### Maximum atomic spin moment and density of states near the Fermi level of crystals of space group P3m1

Values of maximum atomic spin moment and density of states near the Fermi level for 9 crystals of space group P3m1 follow. They were calculated with PBEsol in CP2K 2026.2. The structures used here were relaxed with PBE+D3(BJ) in advance.

```
crystal	max. spin moment of an atom (μB)	DOS within 0.2 eV of the Fermi level (states/eV per atom)
VReSe2S2	0.000	0.90
ReMoSeS3	0.000	0.61
ReMoSe3S	0.000	0.55
TaReSe3S	0.101	0.74
TaReSeS3	0.111	0.72
TiMoTeS3	0.300	0.63
VSbS4	1.435	0.50
VSn2Se2S4	1.490	0.31
VPtSe3S	1.758	0.46
```

Of all entries, VReSe2S2 has the highest density of states near the Fermi level and VSn2Se2S4 the lowest density of states near the Fermi level, at 0.90 states/eV per atom and 0.31 states/eV per atom. A larger maximum atomic spin moment tends to go with a lower density of states near the Fermi level, with some exceptions. Compared with ReMoSe3S, TaReSeS3 has the larger maximum atomic spin moment (0.111 μB against 0.000 μB), yet its density of states near the Fermi level of 0.72 states/eV per atom is higher than the 0.55 states/eV per atom of ReMoSe3S. The 5 crystals that contain rhenium have a mean density of states near the Fermi level of 0.70 states/eV per atom, the others one of 0.47 states/eV per atom.